Computed values: effective hole mass and band gap of crystals that contain antimony

This table holds calculated effective hole mass and band gap for 6 crystals that contain antimony. The method was optB88-vdW, run in SIESTA. Structural relaxation was done first, with r2SCAN, not with the method used for the values here. One column is different: the mean atomic mass is taken from the formula, not from the calculations.

| crystal | mean atomic mass (u) | hole mass (mₑ) | band gap (eV) |
|---|---|---|---|
| Ba4Y2ScSbSe10 (Cm) | 93.53 | 2.200 | 1.24 |
| CsKAgSbCl6 (F-43m) | 61.43 | 0.398 | 1.33 |
| GaSb4As5 (Cm) | 93.14 | 0.376 | 0.77 |
| Al8Sb4As3P (C2) | 59.91 | 0.261 | 1.33 |
| AlGaSbP (I-4m2) | 62.36 | 0.143 | 0.41 |
| GaAlSb2 (R3m) | 85.06 | 0.071 | 0.37 |

Split the table in two. The 3 crystals that contain gallium have a mean band gap of 0.52 eV. The others have a mean of 1.30 eV. Compare the effective hole mass with the band gap. In most cases the crystal whose effective hole mass is larger also has the larger band gap. Ba4Y2ScSbSe10 and Al8Sb4As3P break the pattern. With 2.200 mₑ against 0.261 mₑ, Ba4Y2ScSbSe10 has the larger effective hole mass. Its band gap of 1.24 eV is smaller than the 1.33 eV of Al8Sb4As3P.